### Minimum direct gaps of crystals that contain tellurium

For 11 crystals that contain tellurium, we calculated the minimum direct gaps with r2SCAN+rVV10, using VASP 6.6.1, and collect the results here. Before these calculations, the crystal structures were relaxed with PBE. No calculation is needed for the mean atomic mass, which the formula fixes.

```
crystal     structure  mean atomic mass (u)  minimum direct gap (eV)
AlAgTe2         I-42d                  97.5                     1.51
Mg4Te3Se         P3m1                  69.9                     2.50
NaMn2InTe4      I-42m                  94.8                     2.04
HgZnTe2         P-4m2                 130.3                     0.34
Tl2CdSnTe4      I-42m                 143.8                     0.84
Zn4TeSe2S        P3m1                  72.4                     0.76
Pb4Te2SeS        P2/m                 149.4                     0.87
Mn2TeS          P-6m2                  67.4                     0.99
Zn3CdTe3S        Pmm2                  90.4                     0.97
Ag6TeSCl2          C2                  87.8                     0.83
BaTe        rock salt                 132.5                     2.28
```

In this set, the minimum direct gap is largest for Mg4Te3Se (2.50 eV) and smallest for HgZnTe2 (0.34 eV). No clear link between mean atomic mass and minimum direct gap appears in these data. HgZnTe2 and BaTe have nearly the same mean atomic mass (130.3 u and 132.5 u) but clearly different minimum direct gaps (0.34 eV and 2.28 eV).